**Table of substitution energy, change in volume per atom and distance to the site's neighbours for phosphorus-doped crystals that contain sulfur**

The following table holds calculated substitution energy, change in volume per atom and distance to the site's neighbours for 7 phosphorus-doped crystals that contain sulfur. We run all calculations with MACE-MPA-0 in MACE.

| crystal | crystal structure | defect | substitution energy (eV) | change in volume (%) | mean distance to neighbours (Å) |
|---|---|---|---|---|---|
| SrS | rock salt | P-doped, cell of 54 atoms | 2.34 | 0.857 | 2.9934 |
| CuS | P6_3/mmc | P-doped, cell of 36 atoms | 0.87 | -0.074 | 2.2064 |
| Al2CdS4 | spinel | P-doped, cell of 28 atoms | 1.77 | 0.463 | 2.3874 |
| Cd2SeS | P-4m2 | P-doped, +3% biaxial strain in the (001) plane, cell of 32 atoms | 1.38 | 0.272 | 2.5043 |
| MnCd2S3 | P3m1 | P-doped, cell of 24 atoms | 1.64 | 0.069 | 2.4714 |
| PbS | I4/mmm | P-doped, −0.5% biaxial strain in the (001) plane, cell of 32 atoms | 1.64 | -0.119 | 2.9208 |
| Cd5HgTe5S | P3m1 | P-doped, cell of 36 atoms | 0.94 | -2.018 | 2.5438 |

At the top of the range for substitution energy stands P-doped SrS with 2.34 eV. At the bottom stands P-doped CuS with 0.87 eV. Most crystals that have a larger change in volume per atom also show a higher substitution energy. One departure is seen for P-doped Cd2SeS, whose change in volume per atom of 0.272 % is larger than the -0.119 % of P-doped PbS, while its substitution energy of 1.38 eV is lower than the 1.64 eV of P-doped PbS.

Defect energies on this page are for neutral defects, with atoms exchanged with the pure elements.